For 8 crystals that contain yttrium, volume per atom, density and density of states near the Fermi level were calculated with SCAN in VASP 6.6.1 and are tabulated below. The column of mean atomic mass follows directly from each formula.

```
crystal	structure	volume per atom (Å³)	density (g/cm³)	mean atomic mass (u)	DOS within 0.2 eV of the Fermi level (states/eV per atom)
YB6	Pm-3m	9.7	3.76	21.97	0.119
YIr2Si2	I4/mmm	16.0	10.98	105.90	0.297
YRh2Si2	I4/mmm	16.0	7.29	70.18	0.386
YGa3	Cu3Au type	19.0	6.52	74.52	0.392
YSe	zinc blende	32.2	4.33	83.94	0.536
YAg	CsCl type	23.5	6.96	98.39	0.574
YPt3	Cu3Au type	16.7	16.80	168.54	0.658
YSc	WC type	28.9	3.84	66.93	1.921
```

Extremes of density of states near the Fermi level: YSc at 1.921 states/eV per atom and YB6 at 0.119 states/eV per atom. A larger volume per atom tends to go with a higher density of states near the Fermi level. One departure: YSe exceeds YPt3 in volume per atom (32.2 Å³ against 16.7 Å³), while its density of states near the Fermi level of 0.536 states/eV per atom is lower than the 0.658 states/eV per atom of YPt3.